For 20 crystals of space group I-42d I calculated the volume per atom and band gap with SCAN, using VASP 6.6.1, and collected the results below. The mean atomic mass column isn't a calculated result. It follows directly from the formula.

```
crystal  volume per atom (Å³)  band gap (eV)  mean atomic mass (u)
AgGaS2                  21.34            1.4                    60
CdSiAs2                 23.79            1.0                    73
MgSiAs2                 23.26            1.5                    51
TlCuSe2                 25.37            0.0                   106
CdGeP2                  22.40            1.1                    62
MgHgS2                  23.94            1.6                    72
SiSnAs2                 24.23            0.0                    74
CdGeAs2                 25.16            0.0                    84
NaGaTe2                 33.56            1.8                    87
MgSiN2                  10.49            4.0                    20
AlAgSe2                 24.35            1.7                    73
ZnSnSb2                 31.13            0.0                   107
AlAgTe2                 30.24            1.5                    98
MgHgSe2                 27.48            1.1                    96
MgHgTe2                 33.84            1.0                   120
MgSiP2                  20.69            1.6                    29
CaSiN2                  11.97            4.5                    24
GaAgTe2                 30.16            0.5                   108
ZnGeP2                  19.86            1.4                    50
SiGe2Sn                 24.64            0.6                    73
```

MgHgTe2 has the largest volume per atom in the table at 33.84 Å³, and MgSiN2 the smallest at 10.49 Å³. As a rule, though with exceptions, the mean atomic mass is higher where the volume per atom is larger. Compare NaGaTe2 and TlCuSe2: NaGaTe2 has a volume per atom of 33.56 Å³ and TlCuSe2 one of 25.37 Å³, so NaGaTe2 has the larger volume per atom. Its mean atomic mass is lower, though: 87 u for NaGaTe2, 106 u for TlCuSe2. The series MgSiN2 10.49 Å³, MgSiP2 20.69 Å³, MgSiAs2 23.26 Å³ swaps one element for the next one down the group, and the volume per atom climbs every time.